### A computational survey of electron affinity, band gap and ionisation energy in films that contain zinc

We report the electron affinity, band gap and ionisation energy of 6 films that contain zinc, calculated at the PBE+U level with VASP. All structures had been optimised with PBEsol before the present calculations.

```
crystal         crystal structure    film  electron affinity (eV)  band gap (eV)  ionisation energy (eV)
ZnSnO3(001)                  C2/m  17.6 Å                   6.229          1.567                   7.796
Zn2SeS(100)                Pmn2_1   3.9 Å                   3.132          3.144                   6.276
ZnO(10-10)               wurtzite   8.4 Å                   4.628          1.560                   6.188
ZnSe(10-10)              wurtzite   6.9 Å                   3.667          2.201                   5.869
Mg2Zn3Te5(010)                R3m   4.4 Å                   2.951          2.757                   5.708
Mg2ZnO3(11-20)              P-3m1   9.0 Å                   3.205          1.656                   4.861
```

The band gap is largest for Zn2SeS(100), at 3.144 eV, and smallest for ZnO(10-10), at 1.560 eV. On the whole, the data show an inverse tendency, with a smaller band gap mostly found alongside a larger electron affinity. Comparing ZnSnO3(001) with ZnO(10-10) illustrates a departure from the trend. With an electron affinity of 6.229 eV against 4.628 eV, ZnSnO3(001) might be expected to follow the pattern, yet its band gap of 1.567 eV is larger than the 1.560 eV found for ZnO(10-10). The mean band gap is 1.594 eV for the 3 crystals that contain oxygen and 2.701 eV for all others.